**Calculated surface energy and mean nearest-neighbour distance of films that contain lead**

Using UPET with PET-OMAD-S, we obtained the surface energy and mean nearest-neighbour distance of 11 films that contain lead, listed below.

```
crystal            crystal structure    film  surface energy (J/m²)  mean nearest-neighbour distance (Å)
SiGe2Pb(11-20)                  P3m1   6.3 Å                    0.7                                 2.50
PtPb4(001)                      Ccce  10.0 Å                    0.6                                 2.77
PtRhPb4(110)                    Cmme  10.1 Å                    0.6                                 2.77
Sn2Pb3Te4Se(100)                I4mm   6.7 Å                    0.5                                 2.89
PbS(110)                   rock salt  18.8 Å                    0.5                                 2.84
Pb2TeSe(010)                    C2/m  11.1 Å                    0.4                                 2.98
CdPbSe2(11-20)                  R-3m   8.3 Å                    0.3                                 2.68
CdPbTe2(11-20)                  R-3m   8.8 Å                    0.3                                 2.87
SnPb4Te4Se(11-20)                R3m   4.5 Å                    0.2                                 2.94
ZnPbS2(010)                       Cm   3.7 Å                    0.1                                 2.36
PbCl2(010)                      Pnma   4.5 Å                    0.1                                 2.80
```

Across these crystals, the mean nearest-neighbour distance gives little guide to the surface energy.